Below are the volume per atom, net spin moment per atom outside the frozen 4f shells and formation energy of 8 crystals of four elements. We calculated them with PBE+U, using VASP 6.6.1. Bear in mind that the mean atomic mass is not a computed value. The formula fixes it.

| crystal | structure | mean atomic mass (u) | volume per atom (Å³) | net moment per atom, without frozen 4f (μB) | formation energy (eV/atom) |
|---|---|---|---|---|---|
| Gd4Ho8Co5Bi | Immm | 136 | 24.7 | 1.59 | -0.26 |
| Gd2HoGa4Cu4 | C2/m | 92 | 18.6 | 1.35 | -0.43 |
| Nd3GdAl4O12 | Pm | 44 | 10.8 | 0.35 | -3.68 |
| SrSm2MnO5 | P4/mbm | 58 | 14.1 | 0.33 | -3.14 |
| CaPrMnO4 | Aem2 | 43 | 13.2 | 0.57 | -3.00 |
| PrMn4Fe3O12 | Im-3 | 36 | 10.7 | 1.25 | -2.01 |
| BaTm2MnO5 | I4/mcm | 68 | 13.8 | 0.00 | -3.28 |
| PrFe4Co3O12 | Im-3 | 37 | 10.5 | 0.20 | -1.77 |

Compare the formation energy with the net spin moment per atom outside the frozen 4f shells. In most cases the crystal whose formation energy is higher also has the larger net spin moment per atom outside the frozen 4f shells. PrFe4Co3O12 is an exception. Its formation energy is higher than that of Nd3GdAl4O12 (-1.77 eV/atom against -3.68 eV/atom). Yet its net spin moment per atom outside the frozen 4f shells is smaller: 0.20 μB against 0.35 μB.